**Computed maximum atomic spin moment and gap between filled and empty levels of point defects in crystals that contain silicon**

Here we have 13 point defects in crystals that contain silicon, and the table gives their maximum atomic spin moment and gap between filled and empty levels as we calculate them with PBEsol in VASP 6.6.1. We take the crystal structures as relaxed beforehand with PBE, and compute everything here on top of them.

```json
[
  {"crystal": "HfSiC2", "crystal structure": "Cm", "defect": "Nb-doped, −1.5% biaxial strain in the (11-20) plane, cell of 32 atoms", "max. spin moment of an atom (μB)": 0.2, "gap between filled and empty levels (eV)": 0.000},
  {"crystal": "Ti2Si3C5", "crystal structure": "P3m1", "defect": "Ta-doped, cell of 30 atoms", "max. spin moment of an atom (μB)": 0.1, "gap between filled and empty levels (eV)": 0.000},
  {"crystal": "Si5GeN8", "crystal structure": "Pm", "defect": "N vacancy (site 2 of 8), cell of 27 atoms", "max. spin moment of an atom (μB)": 0.2, "gap between filled and empty levels (eV)": 0.000},
  {"crystal": "Si3Ge", "crystal structure": "P3m1", "defect": "Ge interstitial, cell of 37 atoms", "max. spin moment of an atom (μB)": 0.0, "gap between filled and empty levels (eV)": 0.000},
  {"crystal": "Si3Ge3N8", "crystal structure": "C2", "defect": "6.25% O", "max. spin moment of an atom (μB)": 0.3, "gap between filled and empty levels (eV)": 0.081},
  {"crystal": "HfSi5N8", "crystal structure": "Pm", "defect": "Bi-doped, cell of 42 atoms", "max. spin moment of an atom (μB)": 0.2, "gap between filled and empty levels (eV)": 0.141},
  {"crystal": "TiSiO4", "crystal structure": "P2", "defect": "Ti vacancy (site 2 of 3), cell of 35 atoms", "max. spin moment of an atom (μB)": 0.4, "gap between filled and empty levels (eV)": 0.164},
  {"crystal": "SiGeS4", "crystal structure": "I-4", "defect": "Bi-doped, cell of 30 atoms", "max. spin moment of an atom (μB)": 0.1, "gap between filled and empty levels (eV)": 0.176},
  {"crystal": "WSiO4", "crystal structure": "I-4m2", "defect": "Al-doped, cell of 24 atoms", "max. spin moment of an atom (μB)": 0.6, "gap between filled and empty levels (eV)": 0.403},
  {"crystal": "HfSiO4", "crystal structure": "I4_1/amd", "defect": "As-doped, cell of 36 atoms", "max. spin moment of an atom (μB)": 0.4, "gap between filled and empty levels (eV)": 0.405},
  {"crystal": "Zr2HfSiO8", "crystal structure": "Cmmm", "defect": "Nb-doped, cell of 48 atoms", "max. spin moment of an atom (μB)": 0.8, "gap between filled and empty levels (eV)": 0.587},
  {"crystal": "Si3GeO8", "crystal structure": "Cmmm", "defect": "6.25% N", "max. spin moment of an atom (μB)": 0.5, "gap between filled and empty levels (eV)": 0.750},
  {"crystal": "SiGeO4", "crystal structure": "C222_1", "defect": "Si vacancy, cell of 23 atoms", "max. spin moment of an atom (μB)": 0.8, "gap between filled and empty levels (eV)": 1.114}
]
```

Among these crystals, 6 contain oxygen. Their gap between filled and empty levels averages 0.571 eV, compared with 0.057 eV for the others. The table shows a clear tendency. Crystals whose gap between filled and empty levels is larger mostly have a maximum atomic spin moment that is larger too. Compare Bi-doped SiGeS4 with Si3Ge3N8 with 6.25% O. With 0.176 eV against 0.081 eV, Bi-doped SiGeS4 has the larger gap between filled and empty levels, yet its maximum atomic spin moment of 0.1 μB comes out smaller than the 0.3 μB we find for Si3Ge3N8 with 6.25% O.